Calculations with LDA, carried out in CP2K, yielded the volume per atom, effective hole mass and formation energy of the 9 crystals of space group P2_1/m shown in the table.

| crystal | volume per atom (Å³) | hole mass (mₑ) | formation energy (eV/atom) |
|---|---|---|---|
| Ge3P2N2 | 16.122 | 0.7 | 0.033 |
| Ag3SnP7 | 19.036 | 0.5 | -0.086 |
| SiSn2N4 | 13.860 | 1.3 | -0.427 |
| In2SeS | 23.619 | 0.2 | -0.556 |
| Al2SeS | 22.452 | 0.5 | -0.795 |
| Ge2SiN4 | 11.320 | 1.2 | -0.808 |
| ScSbTe2Se | 28.432 | 0.4 | -0.822 |
| ZnSnO2 | 14.371 | 1.2 | -1.340 |
| Ca3SO6 | 12.925 | 1.1 | -2.720 |

Crystals with a larger effective hole mass tend to have a smaller volume per atom. One departure is seen for SiSn2N4, whose effective hole mass of 1.3 mₑ is larger than the 1.2 mₑ of Ge2SiN4, while its volume per atom of 13.860 Å³ is larger than the 11.320 Å³ of Ge2SiN4. Among the crystals listed, SiSn2N4 has the largest effective hole mass, at 1.3 mₑ, and In2SeS the smallest, at 0.2 mₑ.